Calculated maximum shift of a host atom and outward shift of the neighbours for point defects in crystals that contain cobalt

Using SevenNet with SevenNet-0, we calculated the maximum shift of a host atom and outward shift of the neighbours for 8 point defects in crystals that contain cobalt. The table shows what came out.

```
crystal   crystal structure                                                                 defect  max. shift of a host atom (Å)  mean outward shift of neighbours (Å)
Co2NiPt              P4/mmm                                    Co-on-Ni antisite, cell of 32 atoms                          0.015                                  0.00
Co                   I4/mmm  Co vacancy, +2.4% biaxial strain in the (001) plane, cell of 26 atoms                          0.028                                 −0.02
TiCrCo4               F-43m                                    Ti-on-Co antisite, cell of 24 atoms                          0.134                                  0.05
AlCo              CsCl type                                    Al-on-Co antisite, cell of 32 atoms                          0.120                                  0.12
Ti2CoIr              P4/mmm                                    Co-on-Ti antisite, cell of 32 atoms                          0.249                                  0.03
TiNbCo4               F-43m                                           Nb vacancy, cell of 23 atoms                          0.501                                 −0.05
Co4Si3Ge                 R3      Si-on-Co antisite (next to 6 Co, 1 Ge and 6 Si), cell of 32 atoms                          0.187                                  0.03
Co2NiSi6              P-3m1                     Co-on-Si antisite (next to 4 Co), cell of 36 atoms                          0.236                                  0.19
```

The Nb vacancy in TiNbCo4 has the largest maximum shift of a host atom here, 0.501 Å, while the Co-on-Ni antisite in Co2NiPt has the smallest maximum shift of a host atom, 0.015 Å. In this table the outward shift of the neighbours and the maximum shift of a host atom are not related in any clear way.